## Table of bulk modulus, volume per atom, minimum optical phonon frequency and Young's modulus for crystals of space group Pmm2 that contain oxygen

The following table summarises the bulk modulus, volume per atom, minimum optical phonon frequency and Young's modulus of 8 crystals of space group Pmm2 that contain oxygen, each calculated with SevenNet-0 as implemented in SevenNet.

\begin{tabular}{lrrrr}
\hline
crystal & bulk modulus (GPa) & volume per atom (Å³) & min. optical phonon at Γ (cm⁻¹) & Young's modulus (GPa) \\
\hline
K2In2TeSO2 & 31.0 & 27.5 & 12.00 & 16 \\
CaTi2PbO6 & 66.1 & 13.7 & 76.29 & 93 \\
BaZr2SnO6 & 112.6 & 15.4 & 58.05 & 144 \\
LiMn2InO4 & 119.1 & 11.3 & 73.44 & 136 \\
KLaZr2O6 & 126.8 & 14.8 & 40.82 & 151 \\
Sr2ZrSnO6 & 136.6 & 14.4 & 42.56 & 175 \\
TiWO5 & 151.1 & 13.6 & 30.15 & 161 \\
Hf3NbO8 & 159.5 & 11.2 & 66.43 & 122 \\
\hline
\end{tabular}

Looking down the table, one sees that the bulk modulus mostly runs opposite to the volume per atom: crystals with a larger volume per atom usually have a lower bulk modulus. A comparison of KLaZr2O6 with CaTi2PbO6 runs against this tendency: KLaZr2O6 has a larger volume per atom (14.8 Å³ against 13.7 Å³), and yet its bulk modulus, 126.8 GPa, is higher than the 66.1 GPa of CaTi2PbO6. The comparison of Sr2ZrSnO6 with LiMn2InO4 gives a further counterexample. The volume per atom is larger for Sr2ZrSnO6 (14.4 Å³) than for LiMn2InO4 (11.3 Å³), while the bulk modulus is higher for Sr2ZrSnO6 (136.6 GPa) than for LiMn2InO4 (119.1 GPa). CaTi2PbO6 and TiWO5 have nearly the same volume per atom (13.7 Å³ and 13.6 Å³), but their bulk modulus differs clearly: 66.1 GPa for CaTi2PbO6 and 151.1 GPa for TiWO5. The volume per atom ranges from 11.2 Å³ for Hf3NbO8 to 27.5 Å³ for K2In2TeSO2.

Not all of these crystals are necessarily possible to make. Calculations like these cannot settle that, and some are known only on paper.